For 10 point defects in crystals that contain carbon we computed the maximum shift of a host atom, density of states near the Fermi level and defect formation energy with PBE in the unnamed code, and the results are collected in the table.

\begin{tabular}{lrrrrr}
\hline
crystal & crystal structure & defect & max. shift of a host atom (Å) & DOS within 0.4 eV of the Fermi level (states/eV per atom) & defect formation energy (eV) \\
\hline
Nb2CN & Imm2 & N-on-C antisite, cell of 32 atoms & 0.01 & 0.470 & -1.9 \\
Ti3WC2 & Ima2 & Ti-on-W antisite, cell of 24 atoms & 0.05 & 0.660 & -0.8 \\
Ti2C & Fd-3m & O interstitial, cell of 25 atoms & 0.05 & 0.517 & -5.7 \\
Zr3CN2 & C2/m & N vacancy (site 3 of 3), cell of 23 atoms & 0.07 & 0.307 & 3.2 \\
Re2C & P6\_3/mmc & Re vacancy, cell of 23 atoms & 0.12 & 0.393 & 4.4 \\
In2CN & R-3m & N vacancy, cell of 27 atoms & 0.14 & 0.364 & -0.8 \\
LaB5C & P4mm & C vacancy, cell of 55 atoms & 0.17 & 0.195 & 0.5 \\
Si4GeSnC4 & Cm & C interstitial, cell of 31 atoms & 0.44 & 0.063 & 3.0 \\
Si13C3 & Pm & Si vacancy (site 4 of 13), cell of 31 atoms & 0.47 & 0.170 & 1.2 \\
CrMoCN & Pmm2 & O interstitial, cell of 33 atoms & 0.59 & 0.454 & 3.5 \\
\hline
\end{tabular}

The highest density of states near the Fermi level belongs to the Ti-on-W antisite in Ti3WC2 (0.660 states/eV per atom), the lowest density of states near the Fermi level to the C interstitial in Si4GeSnC4 (0.063 states/eV per atom). There is a tendency in the table: a larger maximum shift of a host atom mostly comes with a lower density of states near the Fermi level. An example that breaks the trend is the O interstitial in CrMoCN, which has a larger maximum shift of a host atom than the N vacancy in Zr3CN2 (0.59 Å and 0.07 Å) but a density of states near the Fermi level that is higher (0.454 states/eV per atom and 0.307 states/eV per atom).

These are neutral defects. Their energies are taken relative to the pure elements, with which atoms are exchanged.